Results for crystals that contain yttrium: band gaps

The following table holds calculated values of the band gaps for 16 crystals that contain yttrium. The calculations were done with GLLB-SC in GPAW 26.7.0. The calculations were done on structures that had previously been relaxed with PBEsol. Unlike the other columns, the mean atomic mass follows from the formula and not from the calculations.

| crystal | structure | mean atomic mass (u) | band gap (eV) |
|---|---|---|---|
| YTlSe2 | R-3m | 113 | 2.2 |
| YTlS2 | R-3m | 89 | 2.7 |
| Cs2NaYCl6 | Fm-3m | 59 | 8.8 |
| YScTa2O8 | P2 | 52 | 6.9 |
| Y3TaO7 | C222_1 | 51 | 5.9 |
| Ba2YTaF12 | C222 | 48 | 8.3 |
| KYS2 | R-3m | 48 | 4.4 |
| YSc2In2N5 | Immm | 48 | 2.8 |
| Y3AlN4 | Cmmm | 44 | 1.9 |
| Y3Sc2GaN6 | P3m1 | 43 | 1.6 |
| YGaO3 | C2/m | 41 | 5.8 |
| Y2AlN3 | Immm | 41 | 2.2 |
| YAl2Ga4InN8 | Pm | 41 | 2.7 |
| YF3 | P-3m1 | 36 | 13.2 |
| YAlO3 | R-3 | 33 | 8.4 |
| YAl7N8 | Cmmm | 24 | 5.6 |

The largest band gap in the table is found for YF3 (13.2 eV), and the smallest for Y3Sc2GaN6 (1.6 eV). No clear tendency is found when the mean atomic mass is compared with the band gap in this set. A mean band gap of 2.8 eV is found for the 6 crystals that contain nitrogen, compared with 6.7 eV for the rest.